# Ionisation energy and mean nearest-neighbour distance of sheets that contain sulfur

For 15 sheets that contain sulfur, the ionisation energy and mean nearest-neighbour distance were computed at the PBE level in CP2K and are listed here.

```
crystal      ionisation energy (eV)  mean nearest-neighbour distance (Å)
Hf3SeS5                         6.4                                2.562
Pt2Se3S                         5.9                                2.480
Cu2MoS4                         5.6                                2.270
GeSn3S8                         7.0                                2.545
Hf3TeSe2S3                      5.8                                2.605
W2Se3S                          5.2                                2.482
WSeS                            5.3                                2.464
SiSn2S6                         6.9                                2.418
PtSeS                           5.8                                2.459
WMoSe2S2                        5.4                                2.461
Al4Se3S                         5.9                                2.420
W3Te2S4                         5.0                                2.491
ZrHf2TeSe4S                     5.2                                2.662
TaReS4                          5.6                                2.411
ZrHfTeSeS2                      5.3                                2.631
```

Across the table, the ionisation energy gave no clear indication of the mean nearest-neighbour distance. The largest mean nearest-neighbour distance in the table was found for ZrHf2TeSe4S, at 2.662 Å. The smallest mean nearest-neighbour distance was that of Cu2MoS4, at 2.270 Å.